The following table contains calculated values of the band gap, elastic constant C33, lattice parameter a and bulk modulus for 10 crystals of space group R3m. The calculations were performed in SIESTA 5.4.2 with RPBE.

| crystal | band gap (eV) | C33 (GPa) | a (Å) | bulk modulus (GPa) |
|---|---|---|---|---|
| ZnHgSeS | 0.44 | 93.61 | 4.197 | 56.36 |
| MgZnSeS | 2.04 | 91.73 | 4.115 | 54.48 |
| ZnCdSeS | 1.28 | 88.29 | 4.173 | 51.05 |
| Mg2Zn3Cd2Se7 | 1.08 | 85.56 | 4.258 | 48.90 |
| Li3GaIn | 0.00 | 79.00 | 4.657 | 30.89 |
| CsLaNF | 1.79 | 71.10 | 3.913 | 45.17 |
| Mg2TeS | 1.57 | 66.45 | 4.377 | 36.79 |
| Cd2TeS | 0.16 | 64.39 | 4.500 | 35.80 |
| MgSnAs2 | 0.00 | 61.73 | 4.418 | 38.79 |
| MgHgTeSe | 0.18 | 56.33 | 4.601 | 35.66 |

Of the crystals in the table, ZnHgSeS has the highest bulk modulus, at 56.36 GPa, and Li3GaIn has the lowest, at 30.89 GPa. The data indicate that lattice parameter a and bulk modulus tend to move in opposite directions. A larger lattice parameter a is mostly accompanied by a lower bulk modulus. One exception is ZnHgSeS, compared with CsLaNF. Although the lattice parameter a of ZnHgSeS is larger (4.197 Å against 3.913 Å), its bulk modulus (56.36 GPa) is higher than that of CsLaNF (45.17 GPa). Calculated with RPBE, band gaps usually come out smaller than in measurement.